For each of 11 crystals of space group I4/mmm that contain ruthenium, the table gives the formation energy and Debye temperature as calculated with PBEsol in the unnamed plane-wave code.

| crystal | formation energy (eV/atom) | elastic Debye temperature (K) |
|---|---|---|
| Zr3RuN4 | -1.32 | 563.9 |
| ThRu2Si2 | -0.96 | 401.0 |
| HfRu2Si2 | -0.76 | 398.2 |
| ThRu2Ge2 | -0.71 | 336.6 |
| Al4Co2AgRu | -0.48 | 518.8 |
| V7Ru | -0.18 | 411.5 |
| Nb2Ru | -0.17 | 329.9 |
| Nb7Ru | -0.13 | 358.6 |
| PtRhRu2 | 0.05 | 493.5 |
| Ru8W | 0.09 | 512.2 |
| NiCu2Ru | 0.29 | 377.9 |

Of the crystals listed, NiCu2Ru has the highest formation energy (0.29 eV/atom) and Zr3RuN4 the lowest (-1.32 eV/atom). No clear relation between formation energy and Debye temperature appears in this table.